**Computed band gap and mean nearest-neighbour distance for a set of crystals that contain magnesium**

The following table gives 14 crystals that contain magnesium together with their band gap and mean nearest-neighbour distance, as obtained from r2SCAN calculations run in VASP.

```
crystal                    band gap (eV)  mean nearest-neighbour distance (Å)
CaMgSi (half-Heusler)               0.91                                2.917
LiMg2Pd (Heusler)                   0.00                                2.786
RbMgF3 (cubic perovskite)           8.34                                2.193
MgCu2GeTe4 (I-4)                    0.16                                2.605
MgZnCo2F10 (C2)                     1.22                                1.896
Mg2AuN (R3m)                        0.00                                2.297
MgCd4Se5 (I-4m2)                    1.37                                2.632
Mg2Ge2Sb3As (C2)                    0.71                                2.573
MgSc2 (P6_3/mmc)                    0.00                                3.037
NaMg5 (P-62m)                       0.00                                3.197
KMgH3 (cubic perovskite)            3.19                                2.158
MgAg2SnTe4 (Aem2)                   0.31                                2.776
MgCd3O4 (Pmmm)                      0.42                                2.256
La4MgIn3Ag8 (Pm-3m)                 0.00                                3.106
```

If you sort the table by band gap, you will find that a larger band gap generally means a smaller mean nearest-neighbour distance. CaMgSi and Mg2AuN are an example that does not fit. Although the band gap of CaMgSi is larger (0.91 eV, versus 0.00 eV for Mg2AuN), its mean nearest-neighbour distance is larger (2.917 Å, versus 2.297 Å). MgCd4Se5 and MgCd3O4 likewise do not follow this pattern. With 1.37 eV, MgCd4Se5 has a larger band gap than MgCd3O4, which has 0.42 eV, but the mean nearest-neighbour distance of MgCd4Se5 (2.632 Å) is larger than that of MgCd3O4 (2.256 Å).